# Computed maximum zone-centre phonon frequency without LO shift and band gap for a set of crystals that contain sodium

Listed below are 11 crystals that contain sodium and their maximum zone-centre phonon frequency without LO shift and band gap, each computed in VASP with PBE. Band gaps calculated with PBE are usually smaller than measured ones.

\begin{tabular}{lrrr}
\hline
crystal & structure & max. phonon at Γ, no LO shift (cm⁻¹) & band gap (eV) \\
\hline
RbNaAu2 & Heusler & 104.61 & 0.00 \\
NaAu & Fd-3m & 192.85 & 0.00 \\
Na2Pt & P6\_3/mmc & 217.66 & 0.00 \\
NaMgAs & P4/nmm & 303.60 & 0.96 \\
NaCuBrCl & R3m & 177.71 & 1.09 \\
Rb2NaFeF6 & Fm-3m & 483.73 & 1.59 \\
NaLuSe2 & R-3m & 181.41 & 1.92 \\
Na3IO & Pm-3m & 293.38 & 1.98 \\
Na8SeS3 & Pm-3m & 241.97 & 2.30 \\
CsNaHI & P4mm & 760.23 & 3.06 \\
K4NaCl5 & I4/m & 160.48 & 4.96 \\
\hline
\end{tabular}

The band gaps and maximum zone-centre phonon frequencies without LO shift in the table show no consistent connection.